Table of band gaps: crystals that contain tin

Calculations with B3LYP in PySCF give the band gaps of the 6 crystals that contain tin collected in the table. Before these calculations, the structures were relaxed with PBEsol. The mean atomic mass needs no calculation of this kind, since it follows from the formula alone.

```
crystal   structure  band gap (eV)  mean atomic mass (u)
Sn3PbSe4      Pm-3m           0.00                   110
Si5Sn3         Pmm2           0.96                    62
SiSn       wurtzite           1.35                    73
SiSn           P3m1           1.64                    73
Si5Sn3        P-43m           1.66                    62
SnPbO3         Amm2           2.80                    75
```

The band gap ranges from 0.00 eV for Sn3PbSe4 to 2.80 eV for SnPbO3. There is no obvious connection here between band gap and mean atomic mass.